# Computed minimum optical phonon frequency and density for selected crystals of four elements

For this exercise, the minimum optical phonon frequency and density of 15 crystals of four elements were calculated with PET-OMAD-S, using UPET, and collected in the table below.

| crystal | min. optical phonon at Γ (cm⁻¹) | density (g/cm³) |
|---|---|---|
| TiSi2GeO8 (P3) | -38.10 | 2.35 |
| Al3BAs2P2 (P3m1) | 65.47 | 3.25 |
| Sr2Zr2P3Cl3 (Amm2) | -50.58 | 3.89 |
| ZrSi3Ge2C2 (Cmm2) | -53.16 | 4.46 |
| LiZn2InSe4 (I-42m) | 64.83 | 4.94 |
| LaSc6GaN8 (C2/m) | -226.41 | 5.15 |
| YSc2GaN4 (R3m) | 90.19 | 5.52 |
| Y6AlPbC2 (P4/mmm) | 73.72 | 5.77 |
| MgCdHgTe3 (Imm2) | 19.27 | 5.85 |
| Zn4SbBr2N (I-4m2) | -244.01 | 6.08 |
| MgSnPb3S5 (I4mm) | -91.68 | 6.39 |
| Ga2InBi2Sb (P3m1) | 23.04 | 6.73 |
| YGa2In3N6 (Amm2) | -215.25 | 7.59 |
| TaW2Mo3N6 (P3m1) | 35.72 | 10.81 |
| Hf2NbCN2 (I4mm) | 122.28 | 11.94 |

We found no clear connection between density and minimum optical phonon frequency among these crystals. The highest minimum optical phonon frequency in the table belonged to Hf2NbCN2, at 122.28 cm⁻¹, while Zn4SbBr2N had the lowest minimum optical phonon frequency, at -244.01 cm⁻¹. Where the table listed a negative phonon frequency, that frequency was in fact imaginary, and so the structure was not stable in the form that was computed.